Below are 15 crystals of the CsCl type with their elastic constant C12, mean nearest-neighbour distance and elastic constant C44. The values come from calculations with PBE, run in VASP 6.6.1.

```
crystal  C12 (GPa)  mean nearest-neighbour distance (Å)  C44 (GPa)
RbI            3.7                                 3.89       3.35
CsI            4.2                                 4.04       4.05
BaZn          10.8                                 3.55      16.47
AgHg          61.8                                 2.99      22.90
CaY           25.0                                 3.59      25.20
CaHg          27.1                                 3.29      25.90
CeMg          30.5                                 3.33      39.84
AlCu         120.6                                 2.59      42.79
HfCo         104.3                                 2.74      59.31
TiAg         103.2                                 2.84      65.22
TiCu         112.3                                 2.67      67.45
NiB          246.3                                 2.18      79.61
AlPd         138.0                                 2.66      79.82
MnNi         144.5                                 2.53     104.71
MnZn         106.7                                 2.60     106.56
```

At 4.04 Å, the mean nearest-neighbour distance of CsI is the largest here. The mean nearest-neighbour distance of NiB, 2.18 Å, is the smallest. Where the mean nearest-neighbour distance is larger, the elastic constant C12 is mostly lower. CsI and RbI go against this. The mean nearest-neighbour distance of CsI is larger, 4.04 Å against 3.89 Å. Yet its elastic constant C12 is higher, 4.2 GPa against 3.7 GPa.